### Computed values: density, formation energy and mean nearest-neighbour distance of crystals of three elements

This table holds calculated density, formation energy and mean nearest-neighbour distance for 17 crystals of three elements. The method was PBE, run in CP2K 2026.2. The mean atomic mass comes from the formula alone. No calculation is needed for it.

```
crystal          structure  mean atomic mass (u)  density (g/cm³)  formation energy (eV/atom)  mean nearest-neighbour distance (Å)
VAlB4                 Pmmm                  20.2            4.147                       -0.36                               1.9257
TiSi3O8                R3m                  21.7            1.890                       -2.70                               1.6366
Ti3SnO8               P3m1                  32.5            2.081                       -2.52                               1.8216
ZrTiO4              I4_1/a                  33.8            5.081                       -3.22                               1.9101
TaAlO4                P2/c                  45.3            7.353                       -2.95                               1.9130
MgIn2O4             spinel                  45.4            5.571                       -1.80                               2.1187
LaScO3    cubic perovskite                  46.4            5.685                       -3.31                               2.2069
ZrVSi2              P4/mmm                  49.6            4.751                       -0.24                               2.5766
LaAl4Co               Pmma                  51.0            4.627                       -0.50                               2.5578
Ni2IrSi6            I4/mmm                  53.1            6.251                       -0.37                               2.3775
BaTiS3    cubic perovskite                  56.3            4.131                       -1.63                               2.6185
La2CuO4               Cmce                  57.9            6.784                       -2.51                               2.1709
ZnWO3                 R-3c                  59.4            9.084                       -1.53                               2.0187
Ta2NbC3               C2/m                  81.8           12.137                       -0.69                               2.2240
Cs2SeBr6             Fm-3m                  91.6            3.979                       -1.15                               2.9197
NbAlOs2            Heusler                 125.1           13.865                       -0.42                               2.6898
Pt6SiGe2             P-62m                 149.3           15.979                       -0.41                               2.5052
```

In mean nearest-neighbour distance, Cs2SeBr6 leads the table with 2.9197 Å. TiSi3O8 comes last with 1.6366 Å. Crystals with a higher mean atomic mass mostly have a larger mean nearest-neighbour distance as well. Check ZnWO3 and ZrVSi2 for yourself. ZnWO3 has the higher mean atomic mass (59.4 u, against 49.6 u for ZrVSi2), yet its mean nearest-neighbour distance (2.0187 Å) is smaller than that of ZrVSi2 (2.5766 Å). Another counterexample is La2CuO4 compared with LaAl4Co. La2CuO4 has the higher mean atomic mass (57.9 u vs. 51.0 u). Its mean nearest-neighbour distance is smaller (2.1709 Å vs. 2.5578 Å).